Calculations with PET-MAD-S 1.6 in UPET 0.3.1 give the change in volume per atom, substitution energy and distance to the site's neighbours for the 11 gold-doped crystals in the table below.

```json
[
  {"crystal": "MoP2", "crystal structure": "Cmc2_1", "defect": "Au-doped, cell of 36 atoms", "change in volume (%)": 1.92, "substitution energy (eV)": 3.32, "mean distance to neighbours (Å)": 2.623},
  {"crystal": "Cd5HgO6", "crystal structure": "C2/m", "defect": "Au-doped, cell of 36 atoms", "change in volume (%)": 1.39, "substitution energy (eV)": 3.06, "mean distance to neighbours (Å)": 2.281},
  {"crystal": "Mg2AsI", "crystal structure": "P3m1", "defect": "Au-doped, −0.75% biaxial strain in the (0001) plane, cell of 36 atoms", "change in volume (%)": -0.25, "substitution energy (eV)": 2.02, "mean distance to neighbours (Å)": 2.488},
  {"crystal": "Ba2CuHgO4", "crystal structure": "P4/mmm", "defect": "Au-doped, cell of 32 atoms", "change in volume (%)": 3.02, "substitution energy (eV)": 1.86, "mean distance to neighbours (Å)": 2.032},
  {"crystal": "HgZnTe2", "crystal structure": "R3m", "defect": "Au-doped, cell of 28 atoms", "change in volume (%)": 0.12, "substitution energy (eV)": 1.34, "mean distance to neighbours (Å)": 2.750},
  {"crystal": "Pd2Si", "crystal structure": "I4/mmm", "defect": "Au-doped, +1.5% biaxial strain in the (001) plane, cell of 24 atoms", "change in volume (%)": 0.53, "substitution energy (eV)": 1.23, "mean distance to neighbours (Å)": 2.728},
  {"crystal": "Rh2Ru5", "crystal structure": "C2/m", "defect": "Au-doped, cell of 35 atoms", "change in volume (%)": 0.77, "substitution energy (eV)": 0.76, "mean distance to neighbours (Å)": 2.740},
  {"crystal": "CuPd", "crystal structure": "CsCl type", "defect": "Au-doped, cell of 32 atoms", "change in volume (%)": 0.56, "substitution energy (eV)": 0.07, "mean distance to neighbours (Å)": 2.606},
  {"crystal": "Ag", "crystal structure": "fcc", "defect": "Au-doped, cell of 27 atoms", "change in volume (%)": 0.02, "substitution energy (eV)": -0.22, "mean distance to neighbours (Å)": 2.918},
  {"crystal": "AlAg", "crystal structure": "P2/m", "defect": "Au-doped, cell of 32 atoms", "change in volume (%)": 0.13, "substitution energy (eV)": -0.31, "mean distance to neighbours (Å)": 2.885},
  {"crystal": "Ca2Mg3In", "crystal structure": "R-3m", "defect": "Au-doped, cell of 24 atoms", "change in volume (%)": -3.05, "substitution energy (eV)": -1.13, "mean distance to neighbours (Å)": 2.961}
]
```

As a rule of thumb, a larger distance to the site's neighbours goes with a lower substitution energy in this table, with some exceptions. Au-doped MoP2 and Au-doped Ba2CuHgO4 go against the tendency. Although the distance to the site's neighbours of Au-doped MoP2 is larger (2.623 Å versus 2.032 Å), its substitution energy is higher than that of Au-doped Ba2CuHgO4 (3.32 eV versus 1.86 eV).

The substitution energy is highest for Au-doped MoP2, at 3.32 eV, and lowest for Au-doped Ca2Mg3In, at -1.13 eV. Splitting the table in two, we find a mean substitution energy of 2.09 eV for the 3 crystals that contain mercury and of 0.72 eV for the rest. With distances to the site's neighbours of 2.623 Å and 2.606 Å, Au-doped MoP2 and Au-doped CuPd are almost alike in this respect, yet the substitution energy is 3.32 eV for the one and 0.07 eV for the other. The defects are neutral, and their energies refer to atoms exchanged with the pure elements.